# Calculated band gap, volume per atom and density of crystals that contain silicon

The band gap, volume per atom and density of 8 crystals that contain silicon were calculated with the unnamed plane-wave code at the r2SCAN+rVV10 level and are collected in the table.

```
crystal             band gap (eV)  volume per atom (Å³)  density (g/cm³)
Si5GeC6 (P3m1)               2.08                10.556            3.738
MgSiN2 (R3m)                 2.13                10.746            3.106
LiIr2Si (Heusler)            0.00                11.915           14.615
Co3Mo3Si2GeSn (Pm)           0.00                14.419            8.201
Hf3Co2Si3 (Cmcm)             0.00                14.841           10.316
Si3Ge2Sn2C3 (R3m)            0.00                16.137            5.176
SiGe (P3m1)                  0.62                21.227            3.939
AlSiTe3 (P-31m)              1.39                29.164            4.986
```

The band gap generally runs against the density: where one is higher, the other is usually smaller. One exception is AlSiTe3, whose density of 4.986 g/cm³ is higher than the 3.939 g/cm³ of SiGe, whilst its band gap, 1.39 eV, is larger than 0.62 eV.